Calculated electron affinity, minimum direct gap and ionisation energy of films with (11-20) faces

For 15 films with (11-20) faces, the electron affinity, minimum direct gap and ionisation energy given below were calculated at the LDA level using GPAW. The geometries were not optimised in these runs but taken from relaxations performed with PBEsol.

```
crystal              crystal structure                     film  electron affinity (eV)  minimum direct gap (eV)  ionisation energy (eV)
AlGaSbP(11-20)                    P3m1                    6.1 Å                     4.9                      0.7                     5.2
Ga2AsN(11-20)                     P3m1                    7.1 Å                     4.5                      0.6                     5.1
Mg5Si5Bi2As8(11-20)                  –  10 Å, Bi at the surface                     4.4                      0.3                     4.6
Al2GaSbAs2(11-20)                 P3m1                    8.3 Å                     4.4                      1.2                     5.2
HgCdTe2(11-20)                    P3m1                    9.2 Å                     4.3                      1.1                     5.4
ScInTeS(11-20)                       –   7 Å, Te at the surface                     4.2                      0.8                     4.9
GeS(11-20)                         R3m                    9.4 Å                     4.1                      0.9                     4.9
AlP(11-20)                    wurtzite                   17.4 Å                     4.1                      1.7                     5.8
MgCdS2(11-20)                     P3m1                    6.1 Å                     4.0                      2.5                     6.5
GaIn2Sb3(11-20)                   P3m1                    9.0 Å                     4.0                      0.8                     4.6
Al2GaAs3(11-20)                   P3m1                    4.0 Å                     3.8                      1.9                     5.5
AlAuTe2(11-20)                    P3m1                    4.4 Å                     3.6                      2.1                     5.4
Zn2TeSe(11-20)                    P3m1                    4.1 Å                     3.1                      2.9                     5.9
BaSrPI(11-20)                      R3m                    6.9 Å                     2.7                      0.7                     3.3
Sc2Al3B5N10(11-20)                   –   7 Å, Sc at the surface                     1.6                      1.9                     3.4
```

Of all entries, the ionisation energy is highest for MgCdS2(11-20), at 6.5 eV, and lowest for BaSrPI(11-20), at 3.3 eV. In general, the ionisation energy is higher where the minimum direct gap is larger, although the trend is not strict. Sc2Al3B5N10(11-20) and AlGaSbP(11-20) run against this tendency. The minimum direct gap of Sc2Al3B5N10(11-20) is larger (1.9 eV against 0.7 eV), yet its ionisation energy is lower (3.4 eV against 5.2 eV).